The table lists lattice parameter c, minimum direct gap and mean nearest-neighbour distance for 8 crystals of space group Pca2_1, calculated with r2SCAN in the unnamed plane-wave code.

| crystal | c (Å) | minimum direct gap (eV) | mean nearest-neighbour distance (Å) |
|---|---|---|---|
| HfSe2 | 6.4671 | 1.460 | 2.6437 |
| ZrS2 | 6.1810 | 1.458 | 2.5405 |
| HfS2 | 6.1536 | 1.770 | 2.5262 |
| TiS2 | 5.8781 | 0.692 | 2.3686 |
| ZrO2 | 5.0979 | 4.520 | 2.0683 |
| ZnAlNO | 5.0974 | 2.744 | 1.8679 |
| HfO2 | 5.0597 | 5.163 | 2.0600 |
| LiSiNO | 4.7467 | 6.281 | 1.7121 |

- Crystals with a larger lattice parameter c mostly have a larger mean nearest-neighbour distance as well.
- The tendency does not hold for ZnAlNO and HfO2. The lattice parameter c of ZnAlNO is larger, at 5.0974 Å against 5.0597 Å, but its mean nearest-neighbour distance is smaller: 1.8679 Å against 2.0600 Å.
- For the 4 crystals that contain oxygen, the mean lattice parameter c is 5.0004 Å. For all other crystals it is 6.1700 Å.
- The lattice parameter c shows no steady trend along TiS2 5.8781 Å, ZrS2 6.1810 Å, HfS2 6.1536 Å, although only one element is replaced, down its group.
- Of all entries, HfSe2 has the largest lattice parameter c (6.4671 Å) and LiSiNO the smallest lattice parameter c (4.7467 Å).